**Computed band gap on the k-point mesh and maximum atomic spin moment for crystals of three elements**

For 9 crystals of three elements, we calculated the band gap on the k-point mesh and maximum atomic spin moment with PBE+U, using VASP 6.6.1. The results are collected in the table below. A gap below 0.1 eV counts as zero. We include the mean atomic mass for reference. It is obtained from the formula, not computed.

| crystal | structure | gap on the k-point mesh (eV) | max. spin moment of an atom (μB) | mean atomic mass (u) |
|---|---|---|---|---|
| Gd2SeCl4 | C2/c | 2.93 | 6.9 | 76.47 |
| ZnNi4O5 | C2/m | 2.37 | 1.8 | 38.01 |
| Na5CoF8 | R-3m | 1.98 | 3.3 | 23.28 |
| Li2V4O11 | C2/m | 1.51 | 0.0 | 23.16 |
| Na10EuPb12 | I-43m | 0.46 | 6.8 | 124.71 |
| Gd2Ag3Ru | P6_3/mmc | 0.00 | 7.0 | 123.20 |
| Gd2GaRu2 | Cmce | 0.00 | 6.9 | 117.27 |
| EuZn3Ru8 | I4_1/amd | 0.00 | 6.6 | 96.39 |
| Gd2InAg2 | P4/mbm | 0.00 | 7.0 | 129.01 |

On the whole, the mean atomic mass falls as the band gap on the k-point mesh rises. Compare Gd2SeCl4 and Li2V4O11. Gd2SeCl4 has the larger band gap on the k-point mesh, 2.93 eV against 1.51 eV, yet the mean atomic mass of Gd2SeCl4, at 76.47 u, is higher than the 23.16 u of Li2V4O11. Of the crystals listed, 3 contain ruthenium. Their band gap on the k-point mesh averages 0.00 eV, against 1.54 eV for the remaining ones.